## Calculated Poisson's ratio and volume per atom of crystals of space group I-4

In this example we computed the Poisson's ratio and volume per atom of 13 crystals of space group I-4. Every calculation used MACE-MPA-0 and was run in MACE.

```
crystal      Poisson's ratio  volume per atom (Å³)
ZnCuAgSnS4              0.35                21.955
Be2GeSnSb4              0.32                27.243
La8SnPb5                0.23                34.430
ScNbGe2O8               0.34                10.401
ZnCdSn2As4              0.34                27.771
MgCdSi2P4               0.33                21.552
ZrHfSiGeSe8             0.38                22.981
Ba2WTeO8                0.32                17.749
Si4GeSnC2               0.38                16.102
Be2GeSnBi4              0.37                29.585
Si4GeC5                 0.21                10.871
Be2GeSnAs4              0.27                21.468
Li2AlInTe4              0.29                31.956
```

The Poisson's ratio increased steadily along the series Be2GeSnAs4 0.27, Be2GeSnSb4 0.32, Be2GeSnBi4 0.37, where one element went down its group of the periodic table. We looked for a trend between the volume per atom and the Poisson's ratio and did not find one in this table.